Calculated band gap, density, formation energy and mean nearest-neighbour distance across crystals that contain germanium

The table below lists the band gap, density, formation energy and mean nearest-neighbour distance of 10 crystals that contain germanium, all calculated with rev-vdW-DF2 in VASP 6.6.1.

| crystal | structure | band gap (eV) | density (g/cm³) | formation energy (eV/atom) | mean nearest-neighbour distance (Å) |
|---|---|---|---|---|---|
| PtGeO2 | P4mm | 0.61 | 8.9 | -0.55 | 2.076 |
| ZnGe2Sn3O6 | P4mm | 1.29 | 5.5 | -1.30 | 2.132 |
| GePb7O8 | Cm | 1.11 | 9.2 | -1.21 | 2.189 |
| NiGeP2Se6 | C2 | 0.00 | 4.8 | -0.11 | 2.325 |
| GaGeSbS4 | R3m | 0.00 | 4.3 | -0.43 | 2.537 |
| Ge3Se5S | P3m1 | 0.00 | 5.3 | -0.15 | 2.558 |
| Sc2GeSb2Se7 | P-3m1 | 0.41 | 5.2 | -0.84 | 2.761 |
| VGe2SbTe5 | P3m1 | 0.00 | 6.4 | -0.11 | 2.876 |
| HgGe2SnTe5 | P3m1 | 0.00 | 7.1 | -0.08 | 2.957 |
| Y2GeSb2Te7 | P3m1 | 0.52 | 6.0 | -0.65 | 3.008 |

- A mean band gap of 1.00 eV applies to the 3 crystals that contain oxygen, against 0.13 eV for all other entries.
- Crystals with a larger band gap tend to have a lower formation energy, though there are exceptions.
- Counterexample: PtGeO2, band gap 0.61 eV, formation energy -0.55 eV/atom, against Sc2GeSb2Se7, band gap 0.41 eV, formation energy -0.84 eV/atom. The band gap is larger for PtGeO2, the formation energy higher.

Whether every one of these crystals can be synthesised is not something these calculations answer, and a few are purely hypothetical.